The table lists the band gap and effective hole mass of 12 crystals of space group I-4m2, calculated with LDA in SIESTA. The structures used here had been relaxed with PBE in a previous step. Only the chemical formula is needed for the mean atomic mass, so it is not a result of the calculations.

| crystal | band gap (eV) | hole mass (mₑ) | mean atomic mass (u) |
|---|---|---|---|
| Sc2GeTe2S2 | 0.33 | 0.27 | 69 |
| Zn4CdS5 | 1.68 | 0.34 | 53 |
| Si4GeC5 | 1.34 | 0.49 | 25 |
| Sc2InBN4 | 0.56 | 0.49 | 34 |
| Si4SnC5 | 1.07 | 0.52 | 29 |
| HfSi2GeO8 | 1.05 | 1.92 | 36 |
| ZrSi2GeO8 | 0.95 | 1.94 | 29 |
| HfTiSi2O8 | 2.42 | 2.10 | 34 |
| ZrTiSi2O8 | 2.37 | 2.12 | 27 |
| HfSi2SnO8 | 2.28 | 2.19 | 40 |
| ZrHfSi2O8 | 4.46 | 2.23 | 38 |
| ZrHfGe2O8 | 3.72 | 2.29 | 45 |

ZrHfGe2O8 shows the largest effective hole mass in the table, 2.29 mₑ, while Sc2GeTe2S2 shows the smallest, 0.27 mₑ. As a tendency, the band gap is larger for the crystals with a larger effective hole mass. The tendency fails for ZrSi2GeO8 and Zn4CdS5. Although ZrSi2GeO8 has the larger effective hole mass, 1.94 mₑ against 0.34 mₑ, its band gap of 0.95 eV is smaller than the 1.68 eV of Zn4CdS5. Si4GeC5 and HfSi2GeO8 form another exception. Although HfSi2GeO8 has the larger effective hole mass of the two, at 1.92 mₑ compared with 0.49 mₑ, its band gap of 1.05 eV is smaller than the 1.34 eV of Si4GeC5. Averaged over the 7 crystals that contain oxygen, the effective hole mass is 2.11 mₑ, compared with 0.42 mₑ for the rest. A similar effective hole mass does not imply a similar band gap: HfSi2SnO8 and ZrHfSi2O8 have 2.19 mₑ and 2.23 mₑ in the first, but 2.28 eV and 4.46 eV in the second.